Computed elastic constant C12 and Debye temperature for a set of crystals of space group Fm-3m

This section reports the elastic constant C12 and Debye temperature of 9 crystals of space group Fm-3m. The values were calculated with the unnamed code, using r2SCAN.

```
crystal,C12 (GPa),elastic Debye temperature (K)
K2SeBr6,12,152
Ca6SiBiN2,30,413
Ca6SiSnN2,39,421
Sr2LiReO6,76,443
KLaHf2O6,84,508
BaLaZr2O6,92,411
BaCaTi2O6,111,696
Ca2AlRuO6,116,727
Ni7Pd,155,473
```

When the crystals are compared in pairs, the one with the higher elastic constant C12 usually also has the higher Debye temperature. This does not hold for BaLaZr2O6 compared with Ca6SiSnN2. With a higher elastic constant C12, 92 GPa versus 39 GPa, BaLaZr2O6 nonetheless has a lower Debye temperature, 411 K versus 421 K. Of the crystals listed, Ni7Pd has the highest elastic constant C12, 155 GPa, and K2SeBr6 has the lowest elastic constant C12, 12 GPa.